Density of states near the Fermi level and defect formation energy of oxygen vacancies in crystals that contain oxygen

Listed below are 12 oxygen vacancies in crystals that contain oxygen together with their density of states near the Fermi level and defect formation energy. All values were calculated with r2SCAN using VASP.

| crystal | crystal structure | defect | DOS within 0.4 eV of the Fermi level (states/eV per atom) | defect formation energy (eV) |
|---|---|---|---|---|
| Ca3Cu2Cl2O4 | I4/mmm | O vacancy, cell of 43 atoms | 0.12 | 3.0 |
| Ba2LaTaCu2O8 | P4/mmm | O vacancy (next to 2 Ta), cell of 27 atoms | 0.14 | 5.5 |
| Ag5Pb2O6 | P-31m | O vacancy, cell of 25 atoms | 0.17 | 2.2 |
| ZrSiO | P4/nmm | O vacancy, cell of 23 atoms | 0.21 | 5.6 |
| Y2BiO2 | I4/mmm | O vacancy, cell of 24 atoms | 0.23 | 6.6 |
| Sr2ZrRuO6 | I4/m | O vacancy (6-fold site), cell of 29 atoms | 0.24 | 5.1 |
| Mg3CuO4 | Pm-3m | O vacancy (next to 6 Mg), cell of 31 atoms | 0.26 | 7.3 |
| TiIr2WO8 | Immm | O vacancy (next to 2 Ir and 1 Ti), cell of 23 atoms | 0.30 | 3.9 |
| Ba2YCu3O8 | P4/mmm | O vacancy (site 3 of 3), cell of 27 atoms | 0.32 | 0.0 |
| IrBiO4 | C2/c | O vacancy (2-fold site), cell of 35 atoms | 0.52 | 3.0 |
| Hf6O | P-31c | O vacancy, cell of 41 atoms | 0.56 | 0.1 |
| Ca3InO | Pm-3m | O vacancy, cell of 34 atoms | 0.56 | 6.8 |

The defect formation energy of the O vacancy in Mg3CuO4, 7.3 eV, is the highest value in the table. At the other end, 0.0 eV is obtained for the O vacancy in Ba2YCu3O8. The density of states near the Fermi level cannot be told from the defect formation energy here, since no clear relation between the two is found. All defects are taken as neutral. Their energies are given for atoms exchanged with the pure elements.